**Calculated substitution energy, gap between filled and empty levels and maximum atomic spin moment for point defects in crystals that contain zirconium**

The table lists the substitution energy, gap between filled and empty levels and maximum atomic spin moment of 7 point defects in crystals that contain zirconium, calculated with PBEsol in the unnamed plane-wave code.

```
crystal    crystal structure                      defect  substitution energy (eV)  gap between filled and empty levels (eV)  max. spin moment of an atom (μB)
ZrTiPb2O6               Pmm2   N-doped, cell of 40 atoms                     4.889                                     0.117                              0.51
ZrSiO4              I4_1/amd  As-doped, cell of 48 atoms                     9.067                                     0.782                              0.31
ZrZnN2                  P3m1  Ge-doped, cell of 36 atoms                     3.925                                     0.165                              0.23
ZrTiO4                Pmc2_1  Cl-doped, cell of 24 atoms                     3.245                                     0.118                              0.21
ZrO2                  Pca2_1  In-doped, cell of 24 atoms                     7.800                                     0.000                              0.14
Zr2HfTiO8               C222  Sb-doped, cell of 36 atoms                     7.270                                     0.071                              0.12
ZrHfGe2O8                I-4  Ga-doped, cell of 24 atoms                     1.626                                     0.000                              0.10
```

There is a general tendency for the maximum atomic spin moment to be larger where the gap between filled and empty levels is larger. Compare Ge-doped ZrZnN2 (gap between filled and empty levels 0.165 eV, maximum atomic spin moment 0.23 μB) with N-doped ZrTiPb2O6 (gap between filled and empty levels 0.117 eV, maximum atomic spin moment 0.51 μB). The gap between filled and empty levels is larger for Ge-doped ZrZnN2, but the maximum atomic spin moment is smaller, contrary to the tendency. No crystal in the table exceeds the maximum atomic spin moment of N-doped ZrTiPb2O6, which is 0.51 μB, and none falls below that of Ga-doped ZrHfGe2O8, which is 0.10 μB. Defect energies are for neutral defects, with atoms exchanged with the pure elements.